Formation energy, density and lattice parameter a of crystals of space group R32 that contain oxygen from calculation

Calculations with PBE+D3(BJ) in VASP 6.6.1 supply the formation energy, density and lattice parameter a of the 6 crystals of space group R32 that contain oxygen gathered in the following table. As for the mean atomic mass, it follows from the formula and involves no calculation.

| crystal | formation energy (eV/atom) | mean atomic mass (u) | density (g/cm³) | a (Å) |
|---|---|---|---|---|
| LiHN2O6 | 0.8862 | 13.2 | 2.3 | 4.525 |
| AgP2HO6 | −0.7849 | 26.7 | 5.5 | 4.758 |
| KP2HO6 | −1.0522 | 19.8 | 4.1 | 4.782 |
| LiAs2HO6 | −1.1158 | 25.4 | 5.1 | 4.703 |
| NaP2HO6 | −1.3304 | 18.2 | 4.1 | 4.625 |
| LiP2HO6 | −1.5592 | 16.6 | 4.1 | 4.451 |

With 4.782 Å, KP2HO6 has the largest lattice parameter a in the table, and LiP2HO6 has the smallest, at 4.451 Å. Where the mean atomic mass is higher, the lattice parameter a is usually larger too. Against this tendency, AgP2HO6 has a higher mean atomic mass than KP2HO6 (26.7 u against 19.8 u) but a smaller lattice parameter a (4.758 Å against 4.782 Å). Going down the group in the series LiP2HO6 4.451 Å, NaP2HO6 4.625 Å, KP2HO6 4.782 Å, the lattice parameter a increases throughout.